Included here are 10 crystals of space group Pmm2 that contain gold, each with its longitudinal speed of sound, transverse speed of sound and volume per atom. The calculations were carried out in UPET at the PET-OMat-S level.

```
crystal      longitudinal speed of sound (km/s)  transverse speed of sound (km/s)  volume per atom (Å³)
Ag5AuSn2                                  3.060                             1.175                  19.4
ZnAg2Au                                   3.340                             1.391                  17.1
Mg2InAu                                   3.185                             1.395                  21.0
In3Cu2Au2Sn                               3.108                             1.462                  20.3
GaAuAsP                                   3.601                             1.509                  22.6
NiCuAuSn                                  3.631                             1.525                  15.7
Ag2AuRu                                   3.901                             1.852                  16.7
CuAuPtRu                                  4.058                             1.880                  14.9
NiCuAuPt                                  4.037                             1.930                  14.1
Cu4AuPd3                                  4.312                             2.011                  14.0
```

The values of volume per atom span from 14.0 Å³ (Cu4AuPd3) up to 22.6 Å³ (GaAuAsP). There is a broad tendency for a higher longitudinal speed of sound to go with a smaller volume per atom. GaAuAsP and Ag5AuSn2 go against this tendency. The longitudinal speed of sound of GaAuAsP is higher (3.601 km/s compared with 3.060 km/s), but its volume per atom, at 22.6 Å³, is larger than the 19.4 Å³ of Ag5AuSn2. Taking only the 5 crystals that contain copper, the mean volume per atom comes to 15.8 Å³. The other crystals give a mean of 19.4 Å³.